**Results for crystals of space group P-62m that contain boron, density of states near the Fermi level, density and lattice parameter a**

The table below gives the density of states near the Fermi level, density and lattice parameter a of 13 crystals of space group P-62m that contain boron, all calculated with PBEsol in VASP 6.6.1.

| crystal | DOS within 0.2 eV of the Fermi level (states/eV per atom) | density (g/cm³) | a (Å) |
|---|---|---|---|
| Au6Si2B | 0.283 | 14.270 | 7.781 |
| TaFeB | 0.611 | 12.845 | 5.909 |
| HfRuB | 0.250 | 12.665 | 6.463 |
| HfCoB | 0.354 | 11.999 | 6.010 |
| HfFeB | 0.474 | 11.828 | 6.165 |
| LuRuB | 0.737 | 11.603 | 6.556 |
| HfMnB | 0.636 | 11.306 | 6.162 |
| FeMoB | 0.542 | 8.874 | 5.869 |
| ZrRuB | 0.264 | 8.649 | 6.507 |
| NbFeB | 0.684 | 8.253 | 5.920 |
| Fe6Ge2B | 0.560 | 8.239 | 6.230 |
| Ni6Si2B | 0.437 | 7.758 | 6.078 |
| ScRuB | 0.766 | 6.916 | 6.409 |

In this table the lattice parameter a and the density of states near the Fermi level show no clear relation. Of the crystals in the table, Au6Si2B has the largest lattice parameter a, 7.781 Å, and FeMoB the smallest lattice parameter a, 5.869 Å.

For LuRuB and ZrRuB, the lattice parameter a hardly differs (6.556 Å, 6.507 Å), while the density of states near the Fermi level does (0.737 states/eV per atom, 0.264 states/eV per atom). For the 5 crystals that contain iron, the lattice parameter a averages 6.019 Å. The remaining crystals average 6.496 Å.